## Estimated Vickers hardness and elastic constant C12 for a set of crystals that contain gallium

This table holds calculated values of the estimated Vickers hardness and elastic constant C12 for 19 crystals that contain gallium, obtained with PBE in CP2K.

| crystal | estimated Vickers hardness (GPa) | C12 (GPa) |
|---|---|---|
| GaAlP2 (P3m1) | 7.3 | 49 |
| Ga4SbAs2P (I-42m) | 5.9 | 39 |
| GaAlAs2 (P3m1) | 5.9 | 41 |
| GaAlN2 (P3m1) | 17.0 | 117 |
| Ga2InN3 (I-4m2) | 11.9 | 50 |
| GaInP2 (P3m1) | 5.6 | 44 |
| GaInSbAs (R3m) | 4.0 | 29 |
| GaN (zinc blende) | 15.2 | 129 |
| GaB2PN2 (P3m1) | 17.4 | 164 |
| GaInN2 (P-4m2) | 10.5 | 53 |
| Al2GaInN4 (P-4m2) | 13.8 | 50 |
| AlGa2Sb3 (P3m1) | 4.3 | 26 |
| Al2GaSbP2 (P3m1) | 5.8 | 39 |
| Al2GaP2N (P3m1) | 7.7 | 66 |
| GaIn2Sb2P (P3m1) | 3.7 | 29 |
| Ga2AsP (R3m) | 7.0 | 37 |
| GaN (wurtzite) | 15.5 | 111 |
| GaInP2 (P-4m2) | 5.9 | 25 |
| GaAlSb2 (R3m) | 4.4 | 26 |

The estimated Vickers hardness ranges from 3.7 GPa for GaIn2Sb2P to 17.4 GPa for GaB2PN2. In most cases, a crystal with a higher estimated Vickers hardness also has a higher elastic constant C12.

The tendency does not hold for Ga2AsP and GaInP2 (P3m1). With 7.0 GPa against 5.6 GPa, Ga2AsP has the higher estimated Vickers hardness, yet its elastic constant C12 is lower: 37 GPa against 44 GPa. GaInP2 (P-4m2) and GaInSbAs form a further exception: GaInP2 (P-4m2) has the higher estimated Vickers hardness (5.9 GPa against 4.0 GPa), yet its elastic constant C12 of 25 GPa is lower than the 29 GPa of GaInSbAs. The series GaAlN2 17.0 GPa, GaAlP2 7.3 GPa, GaAlAs2 5.9 GPa replaces one element by the next one down its group, and the estimated Vickers hardness decreases at every step.